Here we have 9 crystals of space group Pmm2, and the table gives their mean nearest-neighbour distance and density as we calculate them with optB88-vdW in CP2K.

\begin{tabular}{lrr}
\hline
crystal & mean nearest-neighbour distance (Å) & density (g/cm³) \\
\hline
Nb2WMoSe8 & 2.597 & 6.8 \\
SiSn2Pb & 2.766 & 5.7 \\
AlB7Sb8 & 2.211 & 4.5 \\
AlB7P8 & 1.892 & 2.1 \\
TaVS5 & 2.247 & 3.8 \\
Ta3VS10 & 2.318 & 4.9 \\
AlB7N8 & 1.481 & 2.3 \\
AlB7As8 & 1.996 & 3.7 \\
TaNbWMoSe8 & 2.588 & 7.3 \\
\hline
\end{tabular}

When the density goes up, the mean nearest-neighbour distance mostly goes up with it. One exception shows up with TaNbWMoSe8 and SiSn2Pb: TaNbWMoSe8 has the higher density (7.3 g/cm³ against 5.7 g/cm³), and still its mean nearest-neighbour distance is smaller, 2.588 Å against 2.766 Å. The mean nearest-neighbour distance runs from 1.481 Å for AlB7N8 up to 2.766 Å for SiSn2Pb.